### Crystals of space group Pm that contain selenium: lattice parameter b and density

Calculated lattice parameter b and density for 12 crystals of space group Pm that contain selenium. Method: LDA. Code: CP2K.

| crystal | b (Å) | density (g/cm³) |
|---|---|---|
| TiMoTe2Se2 | 3.4584 | 6.8 |
| SnSeS | 3.7237 | 5.5 |
| Sc2Sb2Te3Se3 | 3.9042 | 6.3 |
| MoSeS | 3.1954 | 6.3 |
| Cd4TeSe2S | 4.2986 | 5.7 |
| Ge6Te2Se3S | 3.9498 | 5.9 |
| Ga4Te3Se | 3.9726 | 5.5 |
| Sn6Te2Se3S | 4.2287 | 6.4 |
| Mo2Te3Se | 3.4168 | 7.7 |
| Zn2CdHgSe4 | 4.1072 | 6.4 |
| Zn2CdHgSeS3 | 3.9513 | 5.8 |
| Pb6Te2Se3S | 4.3058 | 8.7 |

Group trend for density: Ge6Te2Se3S 5.9 g/cm³, Sn6Te2Se3S 6.4 g/cm³, Pb6Te2Se3S 8.7 g/cm³. It rises at every step. No clear link between lattice parameter b and density in this table. Close in lattice parameter b, not in density. Cd4TeSe2S: 4.2986 Å and 5.7 g/cm³. Pb6Te2Se3S: 4.3058 Å and 8.7 g/cm³.

LDA volumes: usually slightly below measured values. Densities: slightly above.